### Calculated Young's modulus, elastic constant C11, Debye temperature and bulk modulus for crystals that contain germanium

The unnamed code was used with PBEsol to calculate Young's modulus, elastic constant C11, Debye temperature and bulk modulus. The calculations cover 18 crystals that contain germanium. The table below gives the results.

| crystal | Young's modulus (GPa) | C11 (GPa) | elastic Debye temperature (K) | bulk modulus (GPa) |
|---|---|---|---|---|
| LaIrGe (I4_1md) | 64 | 156.4 | 179.74 | 117.3 |
| Zn2Ge (antifluorite) | 42 | 85.1 | 198.46 | 72.0 |
| CuGeAsTe (R3m) | 51 | 86.1 | 208.44 | 64.4 |
| HfGeSe4 (I4_1/a) | 73 | 126.6 | 232.36 | 80.1 |
| Pt4SiGe (P4/mmm) | 176 | 292.8 | 273.53 | 212.9 |
| Si3Ge4Pb (R3m) | 82 | 109.8 | 288.29 | 63.7 |
| GeSe (rock salt) | 120 | 187.8 | 344.04 | 66.5 |
| MgNi2Ge (Heusler) | 122 | 171.7 | 362.09 | 143.8 |
| LaTaGe2O8 (I-4m2) | 175 | 319.3 | 455.33 | 180.7 |
| WGe2 (I4/mmm) | 349 | 342.6 | 461.52 | 191.4 |
| Ru2SiGe (P4/mmm) | 273 | 485.7 | 462.53 | 256.6 |
| HfGe2SnO8 (I-4) | 202 | 390.1 | 481.87 | 210.1 |
| Mo3Ge (Pm-3n) | 333 | 469.8 | 483.64 | 258.0 |
| ZnGeN2 (R3m) | 205 | 289.8 | 535.59 | 163.1 |
| Hf2SiGeO8 (I-4) | 265 | 431.1 | 545.04 | 240.7 |
| Sr2HfGeO6 (Fm-3m) | 269 | 333.1 | 558.83 | 181.2 |
| VWSi3Ge (P4mm) | 384 | 332.9 | 619.78 | 196.4 |
| Ge5SnN8 (R-3m) | 367 | 447.8 | 712.67 | 217.6 |

As a rule, the elastic constant C11 is higher in crystals whose bulk modulus is higher. Pt4SiGe and WGe2 are an example of an exception. Although the bulk modulus of Pt4SiGe is higher, at 212.9 GPa against 191.4 GPa, its elastic constant C11 is lower, at 292.8 GPa against 342.6 GPa. Of all crystals in the table, Mo3Ge has the highest bulk modulus, with 258.0 GPa. Si3Ge4Pb has the lowest, with 63.7 GPa.